## Density, elastic constant C44 and band gap across crystals that contain potassium

Calculations with PBEsol in the unnamed code supplied the density, elastic constant C44 and band gap for the 8 crystals that contain potassium listed here.

| crystal | density (g/cm³) | C44 (GPa) | band gap (eV) |
|---|---|---|---|
| KIn2TlC2 (P-6m2) | 6.49 | 18.4 | 0.00 |
| KLaHfO4 (P4/nmm) | 6.44 | 37.8 | 3.38 |
| KLaMoO4 (P4/nmm) | 5.53 | 30.9 | 0.00 |
| KNa2AgO2 (I4mm) | 3.43 | 1.1 | 1.79 |
| KScNb2O6 (P4/mmm) | 4.88 | 8.8 | 0.00 |
| K2PdC2 (P-3m1) | 2.96 | 5.9 | 1.34 |
| K2SeBr6 (Fm-3m) | 3.81 | 9.3 | 1.49 |
| K2La2Si3O10 (I4/mmm) | 5.14 | 51.7 | 2.68 |

Broadly speaking, density and elastic constant C44 increase together in this table. The tendency does not hold everywhere. For KIn2TlC2, the density is 6.49 g/cm³, above the 5.14 g/cm³ of K2La2Si3O10, but the elastic constant C44 of KIn2TlC2, 18.4 GPa, is lower than that of K2La2Si3O10, 51.7 GPa. The highest density in the table belongs to KIn2TlC2 (6.49 g/cm³), the lowest to K2PdC2 (2.96 g/cm³). A mean density of 5.70 g/cm³ is found for the 3 entries that contain lanthanum, compared with 4.31 g/cm³ for the rest.